Density of states near the Fermi level and defect formation energy across point defects in crystals that contain selenium

The following table gathers the density of states near the Fermi level and defect formation energy of 8 point defects in crystals that contain selenium. All values come from calculations with PBE+D3(BJ), carried out in GPAW 26.7.0.

| crystal | crystal structure | defect | DOS within 0.4 eV of the Fermi level (states/eV per atom) | defect formation energy (eV) |
|---|---|---|---|---|
| TaMoSe4 | P-6m2 | Mo vacancy, cell of 23 atoms | 0.70 | 5.25 |
| TaMoSe2S2 | P3m1 | Se-on-Mo antisite, cell of 24 atoms | 0.50 | 5.01 |
| Ta2W2Te3Se5 | P3m1 | Te-on-W antisite (next to 6 Se), cell of 36 atoms | 0.43 | 3.41 |
| HfTiSe4 | P-3m1 | Ti vacancy, cell of 23 atoms | 0.40 | 5.80 |
| NbSnSeS3 | P3m1 | S vacancy (site 1 of 3), cell of 23 atoms | 0.35 | 1.86 |
| TaSnSe4 | P2/m | Sn interstitial, cell of 25 atoms | 0.34 | 0.36 |
| Pt3Te2Se3S | P3m1 | Se-on-Te antisite (site 2 of 2), cell of 36 atoms | 0.31 | -0.10 |
| Sn4TeSe3S4 | P3m1 | Se vacancy (site 2 of 3), cell of 35 atoms | 0.17 | 1.35 |

In most cases, a crystal with a higher defect formation energy also has a higher density of states near the Fermi level, though this should be read as a tendency rather than a strict rule. The tendency does not hold for the Ti vacancy in HfTiSe4 and the Se-on-Mo antisite in TaMoSe2S2. With a higher defect formation energy (5.80 eV against 5.01 eV), the Ti vacancy in HfTiSe4 still has a lower density of states near the Fermi level (0.40 states/eV per atom against 0.50 states/eV per atom). The 3 crystals that contain tin have a mean defect formation energy of 1.19 eV, while the remaining ones average 3.87 eV. The energies listed are those of neutral defects, where atoms are exchanged with the pure elements.